**Computed work function, net spin moment per atom and density of states near the Fermi level of films that contain chromium**

Calculations with r2SCAN in VASP were carried out for 15 films that contain chromium. The table lists the resulting work function, net spin moment per atom and density of states near the Fermi level. Structural relaxation had been done separately, with PBEsol.

```
crystal          crystal structure                    film  work function (eV)  net moment per atom (μB)  DOS within 0.2 eV of the Fermi level (states/eV per atom)
CrCuSe2(11-20)                 R3m                   7.4 Å                5.00                       0.8                                                       0.18
CrCo2Pd3O6(010)               C2/m                  12.8 Å                4.66                       0.4                                                       0.25
Cr3Se4(001)                   C2/m                  11.2 Å                4.99                       1.4                                                       0.25
TiCrN2(110)                 P4/mmm                   8.3 Å                3.25                       0.7                                                       0.28
Cr5S4O6(001)                     –   7 Å, S at the surface                5.75                       0.7                                                       0.28
Ti2CrN3(001)                  Immm                  13.2 Å                3.29                       0.4                                                       0.33
Zr2Ti2CrN5(010)               Immm                   6.5 Å                2.96                       0.3                                                       0.33
CrTe(10-10)              NiAs type                  14.0 Å                4.63                       2.0                                                       0.33
CrB2(10-11)                 P6/mmm                   3.9 Å                5.17                       0.3                                                       0.34
Cr2SbTe(11-20)               P-6m2                   8.0 Å                4.56                       1.8                                                       0.37
Cr5Se4O6(001)                    –  7 Å, Se at the surface                5.11                       0.8                                                       0.41
Ti8Cr4C3O3(110)                  –  7 Å, Cr at the surface                3.52                       0.6                                                       0.42
CrSb2(001)                    Pnnm                   7.8 Å                4.44                       1.1                                                       0.42
TiCrSb2(11-20)               P-3m1                   8.1 Å                4.44                       0.9                                                       0.43
MnCrAl2Ge2(100)                  –  8 Å, Cr at the surface                4.57                       0.9                                                       0.51
```

Averaged over the 3 crystals that contain nitrogen, the net spin moment per atom was 0.5 μB. For the rest it was 1.0 μB. The net spin moment per atom and the density of states near the Fermi level appeared unrelated for this set.